For 11 crystals with the wurtzite structure, the table gives the lattice parameter c, volume per atom, band gap and formation energy as calculated with revPBE in SIESTA 5.4.2.

| crystal | c (Å) | volume per atom (Å³) | band gap (eV) | formation energy (eV/atom) |
|---|---|---|---|---|
| VN | 5.50 | 10.9 | 0.000 | -0.89 |
| InN | 5.87 | 16.8 | 0.000 | 0.08 |
| MoN | 6.26 | 12.0 | 0.000 | -0.22 |
| NbN | 6.04 | 13.4 | 0.000 | -0.84 |
| HfN | 5.71 | 15.1 | 0.000 | -1.32 |
| SiSn | 7.11 | 28.7 | 0.155 | 0.16 |
| GaN | 5.29 | 12.1 | 1.651 | -0.47 |
| ZnS | 6.40 | 21.2 | 2.240 | -0.73 |
| SiC | 5.10 | 10.7 | 2.378 | -0.22 |
| BeTe | 6.64 | 23.0 | 2.967 | -0.25 |
| BeSe | 6.08 | 17.7 | 3.928 | -0.71 |

- In most cases, where the volume per atom is larger, the lattice parameter c is larger too.
- InN and MoN depart from this pattern. The volume per atom is larger for InN (16.8 Å³) than for MoN (12.0 Å³), yet the lattice parameter c of InN, at 5.87 Å, is smaller than the 6.26 Å found for MoN.
- The largest volume per atom in the table belongs to SiSn, the smallest volume per atom to SiC.
- The mean volume per atom is 13.4 Å³ for the 6 crystals that contain nitrogen and 20.3 Å³ for the others.

The volumes obtained with revPBE are typically a little larger than measured values, and the densities are correspondingly a little too low.